## On the distance to the site's neighbours and substitution energy of germanium-doped crystals

We consider here 18 germanium-doped crystals, whose distance to the site's neighbours and substitution energy were computed with r2SCAN in the unnamed plane-wave code and are listed in the table that follows.

| crystal | crystal structure | defect | mean distance to neighbours (Å) | substitution energy (eV) |
|---|---|---|---|---|
| CoNi3Si4 | R3 | Ge-doped, cell of 32 atoms | 2.580 | 0.87 |
| MnAl | P4/mmm | Ge-doped, cell of 32 atoms | 2.671 | 0.48 |
| NiSi | P2_13 | Ge-doped, cell of 32 atoms | 2.453 | 0.72 |
| RuO2 | P4_2/mnm | Ge-doped, cell of 24 atoms | 1.914 | -1.31 |
| Zn2GaNO2 | Cmc2_1 | Ge-doped, cell of 36 atoms | 1.834 | 1.53 |
| AlGa8Ni6 | R-3 | Ge-doped, cell of 30 atoms | 2.391 | 0.47 |
| MgCN2 | R-3m | Ge-doped, cell of 64 atoms | 1.746 | 6.77 |
| Rb3As | P6_3/mmc | Ge-doped, cell of 24 atoms | 3.836 | 2.25 |
| Li5Al4 | C2/m | Ge-doped, cell of 72 atoms | 2.928 | -0.38 |
| TiAlCo2 | Heusler | Ge-doped, cell of 32 atoms | 2.511 | 0.25 |
| CrAl10W | P312 | Ge-doped, cell of 36 atoms | 2.786 | 1.01 |
| CaO | rock salt | Ge-doped, cell of 54 atoms | 2.653 | 10.74 |
| Ag3SeNO3 | R3c | Ge-doped, cell of 32 atoms | 1.784 | -1.48 |
| TiMoSi | Ima2 | Ge-doped, cell of 24 atoms | 2.581 | 0.73 |
| Sr4SnO6 | R-3c | Ge-doped, cell of 44 atoms | 1.966 | 0.03 |
| Cd2SnO4 | Pbam | Ge-doped, cell of 28 atoms | 1.949 | 0.39 |
| GaAlN2 | Cm | Ge-doped, cell of 36 atoms | 1.905 | 3.18 |
| Bi3SbSe3 | P2_1/m | Ge-doped, cell of 28 atoms | 2.797 | 0.94 |

No crystal in the table exceeds Ge-doped CaO in substitution energy (10.74 eV), and none falls below Ge-doped Ag3SeNO3 (-1.48 eV). The substitution energy does not appear to follow the distance to the site's neighbours in any consistent way here.